Calculations with PET-OMAD-S in UPET were carried out for 8 films with (010) faces that contain platinum, and the resulting surface energy and mean nearest-neighbour distance are collected in the table.

| crystal | crystal structure | film | surface energy (J/m²) | mean nearest-neighbour distance (Å) |
|---|---|---|---|---|
| NiPtSi2(010) | Pmc2_1 | 17.6 Å | 2.21 | 2.318 |
| Cu2Pt(010) | P2_1/m | 5.4 Å | 2.07 | 2.475 |
| Ni3Pd2PtSi3(010) | Amm2 | 15.9 Å | 1.95 | 2.335 |
| PdPtSi2(010) | Pmn2_1 | 5.5 Å | 1.65 | 2.393 |
| TiPtSiGe(010) | Pmc2_1 | 6.5 Å | 1.60 | 2.445 |
| Zn2PdPt(010) | Cmcm | 8.1 Å | 1.55 | 2.592 |
| PtSi(010) | Pnma | 3.6 Å | 1.41 | 2.409 |
| CaHfPt2(010) | Amm2 | 10.1 Å | 1.31 | 2.718 |

The lowest surface energy is obtained for CaHfPt2(010) (1.31 J/m²) and the highest surface energy for NiPtSi2(010) (2.21 J/m²). Surface energy and mean nearest-neighbour distance run roughly against each other: the crystals with a higher surface energy mostly have a smaller mean nearest-neighbour distance. Exceptions exist, such as Cu2Pt(010) compared with PdPtSi2(010). The surface energy of Cu2Pt(010) (2.07 J/m²) is higher than that of PdPtSi2(010) (1.65 J/m²), but its mean nearest-neighbour distance (2.475 Å) is larger than 2.393 Å.